**Computed maximum zone-centre phonon frequency without LO shift, mean nearest-neighbour distance and shear modulus of crystals of space group Pnma**

The maximum zone-centre phonon frequency without LO shift, mean nearest-neighbour distance and shear modulus of 9 crystals of space group Pnma were calculated with SevenNet-0 in SevenNet 0.13.0 and are gathered in the table that follows.

| crystal | max. phonon at Γ, no LO shift (cm⁻¹) | mean nearest-neighbour distance (Å) | shear modulus (GPa) |
|---|---|---|---|
| NaFeAsO4 | 787.3 | 1.865 | 25.8 |
| Pd2Si | 342.8 | 2.435 | 25.7 |
| TlPbBr3 | 110.3 | 3.150 | 4.4 |
| LiZnPO4 | 1074.8 | 1.709 | 34.3 |
| LiZnF3 | 473.6 | 1.979 | 30.8 |
| HfSO5 | 1219.8 | 1.605 | 38.2 |
| ZnSiO3 | 837.1 | 1.853 | 119.9 |
| NaAgS | 252.8 | 2.598 | 10.5 |
| MgGeO3 | 722.2 | 1.949 | 100.5 |

At 119.9 GPa, the shear modulus of ZnSiO3 is the highest listed, whereas that of TlPbBr3, at 4.4 GPa, is the lowest. The shear modulus and the maximum zone-centre phonon frequency without LO shift move largely in step, and a higher maximum zone-centre phonon frequency without LO shift is found mostly among the crystals whose shear modulus is higher. Not every pair follows it, however. For ZnSiO3 the shear modulus is 119.9 GPa and for HfSO5 it is 38.2 GPa, so ZnSiO3 has the higher shear modulus, but its maximum zone-centre phonon frequency without LO shift of 837.1 cm⁻¹ is lower than the 1219.8 cm⁻¹ found for HfSO5. The same pattern is broken again by MgGeO3 and LiZnPO4. Here MgGeO3 shows the higher shear modulus (100.5 GPa, while LiZnPO4 has 34.3 GPa), and still the maximum zone-centre phonon frequency without LO shift of MgGeO3, 722.2 cm⁻¹, is lower than the 1074.8 cm⁻¹ of LiZnPO4. With a shear modulus of 25.8 GPa for NaFeAsO4 and 25.7 GPa for Pd2Si, the two are close in this respect, whereas the maximum zone-centre phonon frequency without LO shift is 787.3 cm⁻¹ for NaFeAsO4 and 342.8 cm⁻¹ for Pd2Si.